This screening covered 17 tin-doped crystals. Their distance to the site's neighbours and change in volume per atom were computed with PET-MAD-S 1.6 in UPET 0.3.1 and are collected in the table.

| crystal | crystal structure | defect | mean distance to neighbours (Å) | change in volume (%) |
|---|---|---|---|---|
| Ga6In2Sb3As5 | P3m1 | Sn-doped, cell of 48 atoms | 2.6992 | −0.21 |
| Al2AsP | P3m1 | Sn-doped, cell of 32 atoms | 2.5623 | 2.54 |
| Al5Rh4Ir | P4/m | Sn-doped, cell of 30 atoms | 2.6440 | 1.81 |
| AlCo2Si2 | P-3m1 | Sn-doped, cell of 45 atoms | 2.6595 | 1.84 |
| Mg3Sb2 | P-3m1 | Sn-doped, cell of 30 atoms | 2.9051 | 0.15 |
| InSb | zinc blende | Sn-doped, cell of 32 atoms | 2.8472 | 0.37 |
| Al2Ga2InAs5 | R3m | Sn-doped, cell of 30 atoms | 2.6171 | 1.94 |
| Cu2SiS3 | Cc | Sn-doped, cell of 36 atoms | 2.4388 | 2.38 |
| WMo7N8 | Pmm2 | Sn-doped, cell of 32 atoms | 2.4116 | 2.69 |
| Al5Mo | R-3c | Sn-doped, cell of 36 atoms | 2.8455 | 1.60 |
| Ga3AsP2 | Cmc2_1 | Sn-doped, cell of 24 atoms | 2.5280 | 2.28 |
| AlInSbN | R3m | Sn-doped, cell of 28 atoms | 2.6559 | −0.69 |
| Ta2NbC3 | P-3m1 | Sn-doped, cell of 24 atoms | 2.2792 | 1.20 |
| Al3Ga3SbAs3P2 | P31m | Sn-doped, cell of 36 atoms | 2.6065 | 1.35 |
| SiC | Imm2 | Sn-doped, cell of 30 atoms | 2.3090 | 6.66 |
| Al3Sb2P | Imm2 | Sn-doped, cell of 30 atoms | 2.6281 | 2.54 |
| Al6Sb3As2P | P31m | Sn-doped, cell of 36 atoms | 2.7144 | 1.04 |

At the two ends of the change in volume per atom range stand Sn-doped SiC, at the top with 6.66 %, and Sn-doped AlInSbN, at the bottom with −0.69 %. There is a general trend for the change in volume per atom to fall as the distance to the site's neighbours rises, although it does not hold for every crystal.

The trend has exceptions. Sn-doped Al3Sb2P has a larger distance to the site's neighbours than Sn-doped Ta2NbC3 (2.6281 Å against 2.2792 Å), yet its change in volume per atom, 2.54 %, is larger than that of Sn-doped Ta2NbC3, 1.20 %. Sn-doped Al5Mo and Sn-doped AlInSbN also go against the tendency: Sn-doped Al5Mo has the larger distance to the site's neighbours (2.8455 Å against 2.6559 Å), yet its change in volume per atom is larger than that of Sn-doped AlInSbN (1.60 % against −0.69 %). Mean change in volume per atom: 3.63 % for the 3 crystals that contain silicon, 1.33 % for all others.